Calculated longitudinal speed of sound and shear modulus for crystals of space group Pm

The table lists the longitudinal speed of sound and shear modulus of 17 crystals of space group Pm, calculated with PET-OMat-S+D3(BJ) in UPET.

```
crystal        longitudinal speed of sound (km/s)  shear modulus (GPa)
Bi5As3Te6                                     2.9                   18
Cd3Hg3Te4S2                                   3.0                   13
Bi3As5Te6                                     3.1                   22
Cd4Te2SeS                                     3.3                   12
Ga2In2Sb2AsP                                  4.0                   25
In4SbAsP2                                     4.1                   25
Sr2AlIn3S8                                    4.1                   21
Mg4Te2SeS                                     4.2                   12
In8As5P3                                      4.2                   27
Al2GaInSb2As2                                 4.3                   27
AlIn3SbAsP2                                   4.3                   26
Mg3HgSeS3                                     4.4                   16
AlGaSbAs                                      4.6                   32
Ga4SbAsP2                                     4.9                   39
TaNbAs2O10                                    6.0                   70
Al4SbAsP2                                     6.0                   36
AlGa3In4N8                                    6.3                   74
```

AlGa3In4N8 has the highest longitudinal speed of sound in the table, 6.3 km/s, and Bi5As3Te6 has the lowest, 2.9 km/s. Crystals with a higher longitudinal speed of sound mostly have a higher shear modulus as well. Compared with Bi3As5Te6, Mg4Te2SeS has a higher longitudinal speed of sound (4.2 km/s against 3.1 km/s) but a lower shear modulus (12 GPa against 22 GPa), which runs against the trend. Mg3HgSeS3 and Ga2In2Sb2AsP form another exception: Mg3HgSeS3 has the higher longitudinal speed of sound (4.4 km/s against 4.0 km/s), but its shear modulus of 16 GPa is lower than the 25 GPa of Ga2In2Sb2AsP. The series Al4SbAsP2 6.0 km/s, Ga4SbAsP2 4.9 km/s, In4SbAsP2 4.1 km/s differs in only one element, taken further down the same group each time, and the longitudinal speed of sound decreases throughout.